### Band gap and refractive index of crystals of space group Pm-3m

The table below lists 10 crystals of space group Pm-3m with their band gap and refractive index, all calculated with PBEsol in VASP.

```
crystal   band gap (eV)  long-wavelength refractive index
Rb4BrCl3          4.649                             1.562
Rb4ICl3           4.318                             1.580
Rb4IF3            4.269                             1.500
Cs3LiF4           4.267                             1.527
Na4IBr3           3.899                             1.752
Na4I3Cl           3.807                             1.798
K8SeS3            2.264                             1.794
Rb3AgCl4          1.810                             1.737
Li8TeO3           1.644                             1.965
Rb3AgBr4          1.412                             1.842
```

Crystals with a higher refractive index mostly have a smaller band gap, although this is a tendency rather than a strict rule. Compare Rb4BrCl3 with Rb4IF3. Although the refractive index of Rb4BrCl3 (1.562) is higher than that of Rb4IF3 (1.500), the band gap of Rb4BrCl3 (4.649 eV) is larger than that of Rb4IF3 (4.269 eV).